13 crystals of space group P3m1. Columns: formation energy and volume per atom. Values calculated with rev-vdW-DF2, run in VASP 6.6.1. Note on mean atomic mass: derived from the formula only.

| crystal | mean atomic mass (u) | formation energy (eV/atom) | volume per atom (Å³) |
|---|---|---|---|
| NbRe3Se3S5 | 87.40 | −0.480 | 19.1 |
| TiW2Se3S3 | 83.18 | −0.754 | 19.3 |
| Mo3Se5S | 79.42 | −0.505 | 19.7 |
| Nb4Ge3Pb4C5 | 92.40 | 0.773 | 19.8 |
| TiMoSnSe6 | 81.82 | −0.575 | 22.6 |
| VGe2SbSe5 | 79.20 | −0.318 | 23.0 |
| ZrPd4Te5Se5 | 103.32 | −0.412 | 23.2 |
| Ti2W2Te5Se3 | 111.53 | −0.485 | 24.4 |
| InGe2BiSe5 | 95.99 | −0.318 | 25.5 |
| GaInSe2 | 85.62 | −0.505 | 27.3 |
| Sn2Te5SeC | 107.38 | 0.366 | 27.8 |
| CuGeSb2Te5 | 113.08 | −0.067 | 28.2 |
| Ge2SnPbTe5 | 123.24 | −0.154 | 30.3 |

In most rows a higher mean atomic mass goes with a larger volume per atom. Counterexample: mean atomic mass of NbRe3Se3S5 is higher than that of VGe2SbSe5 (87.40 u, 79.20 u), yet the volume per atom of NbRe3Se3S5 is smaller (19.1 Å³, 23.0 Å³). Of all entries, Ge2SnPbTe5 has the largest volume per atom and NbRe3Se3S5 the smallest (30.3 Å³ and 19.1 Å³). The 3 crystals that contain sulfur average 19.4 Å³ in volume per atom. The others average 25.2 Å³.